The table below lists the ionisation energy and electron affinity of 6 films that contain platinum, calculated with PBEsol in VASP 6.6.1. Structural relaxation had been carried out beforehand using PBE.

| crystal | crystal structure | film | ionisation energy (eV) | electron affinity (eV) |
|---|---|---|---|---|
| K2PtCl6(111) | Fm-3m | 17.3 Å | 6.7 | 4.854 |
| PdPtS2(100) | P2/m | 15.3 Å | 5.5 | 5.390 |
| PtSnSe(001) | P2_13 | 12.7 Å | 5.1 | 4.743 |
| PtTeSe(11-20) | P3m1 | 3.9 Å | 4.7 | 4.223 |
| Ti3Pt3SiGe2(100) | I-4m2 | 8.4 Å | 4.4 | 4.271 |
| TiPtSiGe(100) | Pmn2_1 | 3.6 Å | 4.1 | 4.096 |

The data suggest that the ionisation energy is generally higher in crystals whose electron affinity is larger. Not all crystals follow this pattern. The electron affinity is larger for PdPtS2(100) (5.390 eV) than for K2PtCl6(111) (4.854 eV), whereas the ionisation energy of PdPtS2(100) (5.5 eV) is lower than that of K2PtCl6(111) (6.7 eV). Among the crystals considered, K2PtCl6(111) has the highest ionisation energy (6.7 eV) and TiPtSiGe(100) the lowest (4.1 eV).